**Computed volume per atom and transverse speed of sound of crystals of three elements**

The table below lists the volume per atom and transverse speed of sound of 7 crystals of three elements, calculated with RPBE in SIESTA 5.4.2.

| crystal | volume per atom (Å³) | transverse speed of sound (km/s) |
|---|---|---|
| Mg2TeS (R3m) | 29.8 | 2.3 |
| Al3SbAs2 (P3m1) | 26.5 | 3.1 |
| BaAgBi (P6_3/mmc) | 35.7 | 1.7 |
| Hf2SN2 (P6_3/mmc) | 14.6 | 2.7 |
| In4AsP3 (P-43m) | 28.3 | 2.5 |
| BaAuBi (P6_3/mmc) | 35.1 | 1.5 |
| SrTiO3 (cubic perovskite) | 12.5 | 4.6 |

The highest transverse speed of sound in the table belongs to SrTiO3 and the lowest transverse speed of sound to BaAuBi. In most cases, the crystals whose transverse speed of sound is higher are those whose volume per atom is smaller. Not every pair fits. Take Al3SbAs2 (transverse speed of sound 3.1 km/s, volume per atom 26.5 Å³) and Hf2SN2 (transverse speed of sound 2.7 km/s, volume per atom 14.6 Å³): Al3SbAs2 has the higher transverse speed of sound, yet its volume per atom is larger.